Maximum atomic spin moment, change in volume per atom and distance to the site's neighbours across point defects in crystals that contain oxygen

We calculated maximum atomic spin moment, change in volume per atom and distance to the site's neighbours for 12 point defects in crystals that contain oxygen with PBE, using VASP 6.6.1. The table gives the results.

```
crystal     crystal structure                      defect  max. spin moment of an atom (μB)  change in volume (%)  mean distance to neighbours (Å)
NaLiCl2O8                Amm2  Te-doped, cell of 24 atoms                              0.14                  9.11                             1.84
SiO2                   P3_221                    16.7% Al                              0.19                  7.14                             1.74
BiSbO4                   C2/c                      25% Pb                              0.23                  1.53                             2.30
Li16Nb2N8O                R-3   C-doped, cell of 27 atoms                              0.28                  2.16                             2.18
Li2CuW2O8                 P-1                     6.25% N                              0.41                 -0.12                             1.95
Na3CuO2                  R-3c  Pt-doped, cell of 24 atoms                              0.54                  2.85                             1.95
IrRu3O8                  Pmmm  Fe-doped, cell of 24 atoms                              1.23                 -1.79                             1.94
Mn3Zn2O8               P6_3mc  Al-doped, cell of 26 atoms                              2.64                 -2.10                             1.82
CoCO3                    R-3c                      25% Cu                              2.68                  0.27                             2.17
SrFeO3       cubic perovskite                    14.3% La                              2.83                  0.05                             2.68
BaSrZrTiO6              F-43m  Fe-doped, cell of 40 atoms                              3.09                 -1.85                             1.96
VFeO4                    Cmcm  Sn-doped, cell of 36 atoms                              3.98                  0.48                             1.97
```

Where the maximum atomic spin moment is larger, the change in volume per atom is mostly smaller. An exception: the maximum atomic spin moment of Sn-doped VFeO4 is larger than that of Fe-doped IrRu3O8 (3.98 μB against 1.23 μB), whereas its change in volume per atom is larger (0.48 % against -1.79 %). The change in volume per atom is largest for Te-doped NaLiCl2O8, at 9.11 %, and smallest for Al-doped Mn3Zn2O8, at -2.10 %.